## A table of Fermi velocity and density of states near the Fermi level for crystals of space group R3m that contain nitrogen

We calculated the Fermi velocity and density of states near the Fermi level of 6 crystals of space group R3m that contain nitrogen with PBEsol, using SIESTA, and list them in the table. Before these calculations, the structures were relaxed with PBE, which is not the method used for the values themselves. Unlike the other columns, the mean atomic mass is not calculated but taken from the chemical formula.

```
crystal,mean atomic mass (u),mean Fermi velocity (×10⁵ m/s),DOS within 0.2 eV of the Fermi level (states/eV per atom)
AlGaAsN,46.4,4.81,0.15
B2SbN,39.3,4.31,0.20
ZrMoCN,53.3,4.84,0.39
HfMoCN,75.1,5.11,0.40
TiMoCN,42.5,5.16,0.40
LiMoN2,32.7,3.01,0.63
```

Crystals with a higher mean atomic mass tend to have a higher Fermi velocity as well. One exception is ZrMoCN, which has a higher mean atomic mass than TiMoCN (53.3 u against 42.5 u) but a lower Fermi velocity (4.84 ×10⁵ m/s against 5.16 ×10⁵ m/s). If we separate the 3 crystals that contain carbon from the rest, their mean Fermi velocity is 5.04 ×10⁵ m/s, compared with 4.04 ×10⁵ m/s for the rest.